The table lists the electron affinity, energy above the bulk and layer spacing of 9 sheets that contain tin. All values were calculated with r2SCAN+rVV10 in VASP 6.6.1.

| crystal | form | electron affinity (eV) | energy above the bulk (J/m²) | layer spacing (Å) |
|---|---|---|---|---|
| SnS2 | 4 layers | 5.19 | 0.276 | 5.9743 |
| SnPbO2 | 2 layers | 2.84 | 0.419 | 5.0697 |
| GeSnS3 | 2 layers | 3.81 | 0.338 | 7.1020 |
| GeSn2Se6 | 2 layers | 5.49 | 0.282 | 6.2573 |
| SnPHO3 | 2 layers | 2.21 | 0.369 | 6.0830 |
| VSnS4 | 2 layers | 6.34 | 0.285 | 5.7291 |
| SnTe | 2 layers | 3.57 | 0.511 | 6.3813 |
| Zr2HfSnSe8 | 2 layers | 5.66 | 0.291 | 6.2765 |
| ZrSnS4 | 3 layers | 6.30 | 0.287 | 5.9297 |

Where the electron affinity is larger, the energy above the bulk is usually lower. One exception concerns ZrSnS4 and SnS2. Of the two, ZrSnS4 has the larger electron affinity, at 6.30 eV compared with 5.19 eV. Its energy above the bulk of 0.287 J/m² is nevertheless higher than the 0.276 J/m² found for SnS2. The mean electron affinity is 5.41 eV over the 4 crystals that contain sulfur. Over all other crystals it is 3.95 eV. Of the crystals listed, VSnS4 has the largest electron affinity, at 6.34 eV. The smallest electron affinity belongs to SnPHO3, at 2.21 eV.